## Bulk modulus and lattice parameter a in a set of crystals with the Heusler structure

We calculated the bulk modulus and lattice parameter a of 6 crystals with the Heusler structure with PET-OMAD-S in UPET, and the table collects the results.

```
crystal,bulk modulus (GPa),a (Å)
NbAlRu2,230,6.123
LiIn2Pt,94,6.513
RuWMo2,279,6.221
LiLuCu2,68,6.391
HfAlPd2,158,6.353
TiGaNi2,169,5.812
```

Crystals with a larger lattice parameter a mostly have a lower bulk modulus. For RuWMo2 and TiGaNi2, the lattice parameter a is 6.221 Å and 5.812 Å, and the bulk modulus is 279 GPa and 169 GPa. Here the crystal with the larger lattice parameter a has the higher bulk modulus, against the tendency. The highest bulk modulus belongs to RuWMo2, at 279 GPa. The lowest belongs to LiLuCu2, at 68 GPa.